# Crystals of space group I4_1/amd that contain oxygen: mean nearest-neighbour distance, density and net spin moment per atom

Mean nearest-neighbour distance, density and net spin moment per atom were calculated for 7 crystals of space group I4_1/amd that contain oxygen with r2SCAN in VASP 6.6.1 and are collected below. The mean atomic mass column comes from the formula, not from the calculations.

| crystal | mean nearest-neighbour distance (Å) | density (g/cm³) | net moment per atom (μB) | mean atomic mass (u) |
|---|---|---|---|---|
| Fe2PO5 | 1.7256 | 4.152 | 0.00 | 27.8 |
| VO2 | 1.8979 | 4.245 | 0.33 | 27.6 |
| MgCr2O4 | 1.9717 | 4.405 | 0.00 | 27.5 |
| LiFeO2 | 2.0236 | 4.431 | 1.24 | 23.7 |
| CeVO4 | 1.8350 | 4.885 | 0.17 | 42.5 |
| CdFe2O4 | 2.0492 | 5.778 | 0.00 | 41.2 |
| ZnCuO2 | 2.0507 | 6.979 | 0.25 | 40.2 |

In most rows a larger mean nearest-neighbour distance goes with a higher density. Exception: MgCr2O4 has the larger mean nearest-neighbour distance (1.9717 Å vs 1.8350 Å for CeVO4), but its density is lower (4.405 g/cm³ vs 4.885 g/cm³). The highest density belongs to ZnCuO2 (6.979 g/cm³) and the lowest to Fe2PO5 (4.152 g/cm³).